This table covers 7 sheets that contain bismuth. Its columns show the energy above the bulk and mean nearest-neighbour distance. Each value is the result of a calculation with MACE-MPA-0+D3(BJ), done in MACE.

| crystal | form | energy above the bulk (J/m²) | mean nearest-neighbour distance (Å) |
|---|---|---|---|
| SrBiS2F | single layer | 0.8 | 2.55 |
| ScBiTeSe2 | single layer | 0.5 | 2.84 |
| BiSbI6 | 2 layers | 0.2 | 3.04 |
| BiSb3Te6 | 3 layers | 0.5 | 3.03 |
| Bi2S2O | single layer | 0.8 | 2.50 |
| InBiSe3 | single layer | 0.4 | 2.80 |
| MnBi2Te2Se2 | single layer | 0.5 | 2.86 |

BiSbI6 has the largest mean nearest-neighbour distance in the table, at 3.04 Å. Bi2S2O has the smallest, at 2.50 Å. The energy above the bulk and the mean nearest-neighbour distance tend to move in opposite directions. Where the energy above the bulk is higher, the mean nearest-neighbour distance is usually smaller. The tendency does not hold for BiSb3Te6 and InBiSe3. With 0.5 J/m² against 0.4 J/m², BiSb3Te6 has the higher energy above the bulk, but with 3.03 Å against 2.80 Å, its mean nearest-neighbour distance is larger.